Mean nearest-neighbour distance, c-axis lattice thermal conductivity at 300 K and density in a set of crystals of space group P-3m1

Calculations with PET-OMAD-S, run in UPET, provide the mean nearest-neighbour distance, c-axis lattice thermal conductivity at 300 K and density of the 6 crystals of space group P-3m1 listed below. Unlike the other columns, the mean atomic mass is determined by the formula alone and was not calculated.

```
crystal   mean nearest-neighbour distance (Å)  c-axis lattice thermal conductivity at 300 K (W/(m K))  density (g/cm³)  mean atomic mass (u)
SrZn2As2                               2.6398                                                    3.50              5.6                 73.64
CaMg2Sb2                               2.9136                                                    4.49              4.0                 66.44
SrMg2As2                               2.7687                                                    6.35              3.9                 57.21
Zr2SN2                                 2.2564                                                   10.07              5.7                 48.50
Rb2PtC2                                2.1496                                                   14.51              5.1                 78.01
CaBe2P2                                2.3449                                                   18.98              2.6                 24.01
```

Among the crystals in the table, CaMg2Sb2 has the largest mean nearest-neighbour distance, at 2.9136 Å, while Rb2PtC2 has the smallest, at 2.1496 Å. A larger mean nearest-neighbour distance is usually accompanied by a lower c-axis lattice thermal conductivity at 300 K in this table. An exception is CaMg2Sb2 compared with SrZn2As2. Its mean nearest-neighbour distance is larger: 2.9136 Å versus 2.6398 Å. Its c-axis lattice thermal conductivity at 300 K is higher: 4.49 W/(m K) versus 3.50 W/(m K).